Results for hafnium-doped crystals that contain antimony: change in volume per atom and distance to the site's neighbours

The table lists the change in volume per atom and distance to the site's neighbours of 7 hafnium-doped crystals that contain antimony, calculated with r2SCAN in VASP 6.6.1.

| crystal | crystal structure | defect | change in volume (%) | mean distance to neighbours (Å) |
|---|---|---|---|---|
| Li2TaSbO6 | R3 | Hf-doped, cell of 40 atoms | 1.1 | 2.06 |
| ScPtSb | half-Heusler | Hf-doped, cell of 48 atoms | 0.1 | 2.69 |
| InSb | zinc blende | Hf-doped, cell of 32 atoms | 0.2 | 2.81 |
| Ga2InSb2As | I-4m2 | Hf-doped, cell of 30 atoms | 1.0 | 2.77 |
| LaPd2Sb2 | P4/nmm | Hf-doped, cell of 30 atoms | -0.2 | 3.62 |
| Pa3Sb4 | I-43d | Hf-doped, cell of 28 atoms | -1.1 | 3.09 |
| GaIn2Sb3 | P3m1 | Hf-doped, cell of 24 atoms | -0.1 | 2.79 |

The change in volume per atom and the distance to the site's neighbours largely run in opposite directions: the larger the distance to the site's neighbours, the smaller the change in volume per atom in most cases. An exception to this tendency is Hf-doped InSb: its distance to the site's neighbours is larger than that of Hf-doped ScPtSb (2.81 Å against 2.69 Å), yet its change in volume per atom is larger (0.2 % against 0.1 %). A similar distance to the site's neighbours does not imply a similar change in volume per atom, as seen for Hf-doped Ga2InSb2As (2.77 Å, 1.0 %) and Hf-doped GaIn2Sb3 (2.79 Å, -0.1 %).